## Density and volume per atom of crystals that contain tellurium: calculated values

We calculated the density and volume per atom of 15 crystals that contain tellurium with PBE, using VASP 6.6.1, and collected the results in the table below. Unlike the other columns, the mean atomic mass was derived from the formula rather than calculated.

```json
[
  {"crystal": "PbTe2", "structure": "fluorite", "mean atomic mass (u)": 154, "density (g/cm³)": 6.94, "volume per atom (Å³)": 36.9},
  {"crystal": "SnTe5", "structure": "P4/mmm", "mean atomic mass (u)": 126, "density (g/cm³)": 7.28, "volume per atom (Å³)": 28.8},
  {"crystal": "SnTe3", "structure": "P31m", "mean atomic mass (u)": 125, "density (g/cm³)": 6.03, "volume per atom (Å³)": 34.5},
  {"crystal": "CdTe4", "structure": "P4/mmm", "mean atomic mass (u)": 125, "density (g/cm³)": 5.93, "volume per atom (Å³)": 34.9},
  {"crystal": "SnTe", "structure": "Fd-3m", "mean atomic mass (u)": 123, "density (g/cm³)": 7.13, "volume per atom (Å³)": 28.7},
  {"crystal": "Sn3Te", "structure": "Im-3m", "mean atomic mass (u)": 121, "density (g/cm³)": 6.56, "volume per atom (Å³)": 30.6},
  {"crystal": "GaSbTe4", "structure": "Cmmm", "mean atomic mass (u)": 117, "density (g/cm³)": 5.72, "volume per atom (Å³)": 34.0},
  {"crystal": "ZrPdTe3", "structure": "cubic perovskite", "mean atomic mass (u)": 116, "density (g/cm³)": 6.84, "volume per atom (Å³)": 28.2},
  {"crystal": "HoAlTe3", "structure": "Amm2", "mean atomic mass (u)": 115, "density (g/cm³)": 4.88, "volume per atom (Å³)": 39.1},
  {"crystal": "MgCdTe3", "structure": "R-3m", "mean atomic mass (u)": 104, "density (g/cm³)": 4.79, "volume per atom (Å³)": 36.0},
  {"crystal": "SrTiTe3", "structure": "cubic perovskite", "mean atomic mass (u)": 104, "density (g/cm³)": 5.36, "volume per atom (Å³)": 32.1},
  {"crystal": "ZnBe2Te5", "structure": "P-42m", "mean atomic mass (u)": 90, "density (g/cm³)": 5.09, "volume per atom (Å³)": 29.4},
  {"crystal": "Mg3CdTe4", "structure": "P3m1", "mean atomic mass (u)": 87, "density (g/cm³)": 4.13, "volume per atom (Å³)": 35.0},
  {"crystal": "Sn2TeS3", "structure": "P4/mmm", "mean atomic mass (u)": 77, "density (g/cm³)": 5.83, "volume per atom (Å³)": 21.9},
  {"crystal": "BeTeS4", "structure": "I-4", "mean atomic mass (u)": 44, "density (g/cm³)": 2.96, "volume per atom (Å³)": 24.7}
]
```

The calculations placed SnTe5 at the top of the range in density, with 7.28 g/cm³, and BeTeS4 at the bottom, with 2.96 g/cm³. A higher mean atomic mass was, as a rule, accompanied by a higher density. Against this tendency, the mean atomic mass of HoAlTe3 (115 u) exceeded that of Sn2TeS3 (77 u), while the density of HoAlTe3, at 4.88 g/cm³, was lower than that of Sn2TeS3, at 5.83 g/cm³. Although its atoms were heavier, HoAlTe3 was the less dense of the two, because they took up more room (39.1 Å³ per atom against 21.9 Å³ for Sn2TeS3). Since density is the mean atomic mass divided by the volume per atom, this accounted for the difference. For the 5 crystals that contain tin, the mean density came to 6.57 g/cm³. For the remaining crystals it came to 5.26 g/cm³.

It is known that PBE gives slightly larger volumes than measured, and hence slightly lower densities.